This table holds the degree of spin polarisation near the Fermi level, density of states near the Fermi level and net spin moment per atom that I calculated for 13 crystals that contain iron. The calculations were done with r2SCAN in VASP 6.6.1. I took the crystal structures from a previous relaxation with PBEsol. Unlike the other values, the mean atomic mass follows from the formula alone.

```
crystal               degree of spin polarisation (%)  DOS within 0.2 eV of the Fermi level (states/eV per atom)  net moment per atom (μB)  mean atomic mass (u)
Fe3NiPtIr (P4mm)                                 72.2                                                      0.900                      1.89                102.25
Fe2Co2NiPt (Amm2)                                59.2                                                      0.711                      1.74                 80.55
Fe2SbBr (R-3m)                                   34.1                                                      1.061                      1.47                 78.34
Fe4Te3Se (P-6m2)                                 42.5                                                      0.766                      1.12                 85.64
ZrFe2 (cubic Laves)                               0.3                                                      0.536                      1.11                 67.64
CrFeIr4Ge2 (R-3m)                                17.4                                                      0.641                      1.00                127.75
Fe2Ni2Pd5Si (P4/mmm)                             68.3                                                      0.887                      0.89                 78.93
LaLuFe2O6 (R32)                                  30.9                                                      0.348                      0.86                 52.16
FeSnPb (Ima2)                                    18.3                                                      0.525                      0.72                127.25
Li2FeCuO4 (I-4m2)                                 9.6                                                      0.248                      0.65                 24.66
CrFeN2 (P-4m2)                                    9.1                                                      0.465                      0.51                 33.96
FeHSe2 (Cmcm)                                    24.8                                                      0.363                      0.34                 53.70
Fe2Cu2AsP (P4mm)                                 12.1                                                      0.687                      0.11                 57.45
```

On the whole, a higher density of states near the Fermi level goes with a larger net spin moment per atom in this table. This does not hold for Fe2Cu2AsP and LaLuFe2O6. Although Fe2Cu2AsP has the higher density of states near the Fermi level (0.687 states/eV per atom against 0.348 states/eV per atom), its net spin moment per atom of 0.11 μB is smaller than that of LaLuFe2O6, 0.86 μB. I separated the 3 crystals that contain nickel from the rest. Their mean density of states near the Fermi level is 0.833 states/eV per atom, that of the rest 0.564 states/eV per atom. The density of states near the Fermi level hardly separates Fe3NiPtIr from Fe2Ni2Pd5Si (0.900 states/eV per atom against 0.887 states/eV per atom). The net spin moment per atom, however, does: 1.89 μB for Fe3NiPtIr, 0.89 μB for Fe2Ni2Pd5Si.